**Calculated defect formation energy and density of states near the Fermi level of point defects in crystals that contain silicon**

The table holds defect formation energy and density of states near the Fermi level for 13 point defects in crystals that contain silicon. The values come from PBEsol calculations run in VASP 6.6.1.

| crystal | crystal structure | defect | defect formation energy (eV) | DOS within 0.4 eV of the Fermi level (states/eV per atom) |
|---|---|---|---|---|
| Mg14SiSb | P-6m2 | O interstitial, cell of 33 atoms | −4.54 | 0.4 |
| WMoSi4 | Cmme | Mo-on-W antisite, cell of 36 atoms | −0.47 | 0.1 |
| MoSiGe | I4mm | O interstitial, cell of 28 atoms | 0.28 | 0.2 |
| Si2GeC | P3m1 | Si-on-Ge antisite (site 1 of 2), cell of 32 atoms | −0.27 | 0.2 |
| ZrHfTi2Si8 | Pm | Ti vacancy (site 2 of 2), cell of 23 atoms | 3.23 | 0.3 |
| Ni8Si3Ge | Pm | Ni vacancy (site 2 of 8), cell of 23 atoms | 1.22 | 0.4 |
| CoNiIrSi6 | Imm2 | Co-on-Ir antisite, cell of 36 atoms | 0.03 | 0.3 |
| Zr2TaCo2Si3 | Cmc2_1 | Ta vacancy, cell of 47 atoms | 3.45 | 0.7 |
| WSiC2 | P3m1 | C-on-Si antisite (site 2 of 2), cell of 32 atoms | 3.78 | 0.4 |
| Y2AlSi2 | Immm | Y vacancy, +1.5% biaxial strain in the (001) plane, cell of 34 atoms | 4.30 | 0.5 |
| Co2PdPtSi4 | Pm | Pt-on-Co antisite (next to 2 Co, 2 Pd and 6 Si), cell of 32 atoms | −0.12 | 0.3 |
| HfTaSi | Pnma | Hf vacancy, cell of 23 atoms | 5.06 | 0.6 |
| Ti2SiGe | Pm | Ti vacancy (site 6 of 8), cell of 31 atoms | 1.82 | 0.6 |

On the whole, sorting by defect formation energy also sorts by density of states near the Fermi level, with some departures. The O interstitial in MoSiGe and the O interstitial in Mg14SiSb do not fit. The defect formation energy is higher for the O interstitial in MoSiGe (0.28 eV against −4.54 eV), while the density of states near the Fermi level of the O interstitial in MoSiGe is lower (0.2 states/eV per atom against 0.4 states/eV per atom). Defect formation energy ranges from −4.54 eV for the O interstitial in Mg14SiSb to 5.06 eV for the Hf vacancy in HfTaSi.

Convention: defects are neutral, and the reference for added or removed atoms is the pure elements.